## Results for sheets that contain nickel: mean nearest-neighbour distance and net spin moment per atom

Calculated values of mean nearest-neighbour distance and net spin moment per atom are given below for 9 sheets that contain nickel. All were obtained with PBEsol in GPAW.

| crystal | mean nearest-neighbour distance (Å) | net moment per atom (μB) |
|---|---|---|
| NiTe | 2.505 | 0.1 |
| Ni2AsI | 2.407 | 0.3 |
| NiPS3 | 2.123 | 0.4 |
| NiICl | 2.502 | 0.7 |
| NiCl2 | 2.357 | 0.7 |
| NiI2 | 2.689 | 0.7 |
| NiBr2 | 2.501 | 0.7 |
| MnNi2Cl6 | 2.378 | 1.0 |
| Fe3NiI4Br4 | 2.620 | 1.2 |

At the ends of the range of the net spin moment per atom stand Fe3NiI4Br4 (1.2 μB) and NiTe (0.1 μB). No consistent tendency linking the mean nearest-neighbour distance to the net spin moment per atom is observed in the table.